Results for crystals of space group F-43m that contain oxygen: lattice parameter a and density

For 14 crystals of space group F-43m that contain oxygen, the table reports the lattice parameter a and density as calculated with MACE-MPA-0 in MACE. The formula of each crystal fixes its mean atomic mass, so this column is not a calculated result.

```json
[
  {"crystal": "SrCaHfAlO6", "a (Å)": 7.9126, "density (g/cm³)": 5.8, "mean atomic mass (u)": 42.92},
  {"crystal": "SrCaNbFeO6", "a (Å)": 8.0119, "density (g/cm³)": 4.8, "mean atomic mass (u)": 37.24},
  {"crystal": "SrCaScIrO6", "a (Å)": 8.0302, "density (g/cm³)": 5.9, "mean atomic mass (u)": 46.09},
  {"crystal": "Al4GaCuO8", "a (Å)": 8.1675, "density (g/cm³)": 4.5, "mean atomic mass (u)": 26.37},
  {"crystal": "KEuHfWO6", "a (Å)": 8.1803, "density (g/cm³)": 7.9, "mean atomic mass (u)": 64.94},
  {"crystal": "CaHfSnPbO6", "a (Å)": 8.2184, "density (g/cm³)": 7.7, "mean atomic mass (u)": 64.05},
  {"crystal": "BaNaTiBiO6", "a (Å)": 8.2185, "density (g/cm³)": 6.1, "mean atomic mass (u)": 51.32},
  {"crystal": "BaSrFeBiO6", "a (Å)": 8.3052, "density (g/cm³)": 6.8, "mean atomic mass (u)": 58.58},
  {"crystal": "BaNaHfBiO6", "a (Å)": 8.3878, "density (g/cm³)": 7.2, "mean atomic mass (u)": 64.38},
  {"crystal": "BaNaZrBiO6", "a (Å)": 8.4468, "density (g/cm³)": 6.1, "mean atomic mass (u)": 55.65},
  {"crystal": "BaNaNbBiO6", "a (Å)": 8.5162, "density (g/cm³)": 6.0, "mean atomic mass (u)": 55.82},
  {"crystal": "CoCuRh4O8", "a (Å)": 8.6090, "density (g/cm³)": 6.9, "mean atomic mass (u)": 47.29},
  {"crystal": "CaMgCr4O8", "a (Å)": 8.6495, "density (g/cm³)": 4.1, "mean atomic mass (u)": 28.60},
  {"crystal": "MgZnRh4O8", "a (Å)": 8.6569, "density (g/cm³)": 6.4, "mean atomic mass (u)": 44.95}
]
```

The density and the lattice parameter a show no clear relation in this table. Of all entries, MgZnRh4O8 has the largest lattice parameter a (8.6569 Å) and SrCaHfAlO6 the smallest lattice parameter a (7.9126 Å). In the series BaNaTiBiO6 8.2185 Å, BaNaZrBiO6 8.4468 Å, BaNaHfBiO6 8.3878 Å, one element moves down its group of the periodic table, but the lattice parameter a does not change in one direction throughout.